This table gives calculated distance to the site's neighbours and change in volume per atom for 13 lead-doped crystals that contain nitrogen. The method is PBEsol, and the program is VASP.

```
crystal     crystal structure                                                              defect  mean distance to neighbours (Å)  change in volume (%)
Y2Sc2InN5                 R3m                                          Pb-doped, cell of 40 atoms                            2.346                 0.467
Sc3GaIn2N6               P3m1                                          Pb-doped, cell of 36 atoms                            2.405                 1.515
AlGaPN                   P3m1  Pb-doped, +2% biaxial strain in the (0001) plane, cell of 36 atoms                            2.299                 1.619
GaAl3N4                 P-42m   Pb-doped, −3% biaxial strain in the (001) plane, cell of 32 atoms                            2.219                 2.346
ZrHfN2                  P-6m2                                          Pb-doped, cell of 36 atoms                            2.476                 2.414
Hf2Nb2CN3                  Pm                                          Pb-doped, cell of 32 atoms                            2.400                 3.355
Al2B3N5                   R3m                                          Pb-doped, cell of 40 atoms                            2.129                 3.421
GaInN2                  I-42d                                          Pb-doped, cell of 32 atoms                            2.202                 3.453
Zr3CN2                  P-3m1                                          Pb-doped, cell of 24 atoms                            2.459                 3.456
HfTi2N3                I4/mmm                                          Pb-doped, cell of 30 atoms                            2.352                 3.579
HfTiN2                 P4/mmm                                          Pb-doped, cell of 32 atoms                            2.388                 4.043
AlBN2                   P-4m2                                          Pb-doped, cell of 32 atoms                            2.145                 4.620
Al5InN6                    Cm                                          Pb-doped, cell of 24 atoms                            2.262                 5.357
```

The largest distance to the site's neighbours belongs to Pb-doped ZrHfN2 (2.476 Å), the smallest distance to the site's neighbours to Pb-doped Al2B3N5 (2.129 Å). Sorting by change in volume per atom leaves the distance to the site's neighbours without a recognisable pattern. Among the 5 crystals that contain aluminium, the mean distance to the site's neighbours is 2.211 Å. The other crystals give a mean of 2.378 Å.